Using Quantum ESPRESSO at the PBE level, we obtain the effective electron mass, effective hole mass and minimum direct gap of 11 crystals that contain sulfur, listed in the table.

```
crystal       structure  electron mass (mₑ)  hole mass (mₑ)  minimum direct gap (eV)
Zn4CdTe2S3          R3m               0.103             0.2                     0.33
Cd5TeSe2S2        I-4m2               0.060             0.2                     0.40
Cd3TeSeS             Cm               0.061             0.1                     0.41
Cd7SeS6             R3m               0.102             0.4                     0.65
Pb5Te2SeS2         I4mm               1.499             0.3                     0.67
MgHgS2              R3m               0.106             0.3                     0.69
CsLiSO             P3m1               0.665             5.5                     1.03
Mg2Zn2TeSeS2         P1               0.183             0.4                     1.43
In2SeS           Pmn2_1               0.324             0.7                     1.45
Zn4CdS5             R3m               0.160             0.5                     1.52
AgBS2             I-42d               0.383             0.8                     2.24
```

In most cases a larger minimum direct gap comes with a larger effective hole mass. A comparison of Zn4CdS5 and CsLiSO runs against this tendency. Zn4CdS5 has the larger minimum direct gap of the two (1.52 eV against 1.03 eV), while its effective hole mass (0.5 mₑ) is smaller than that of CsLiSO (5.5 mₑ).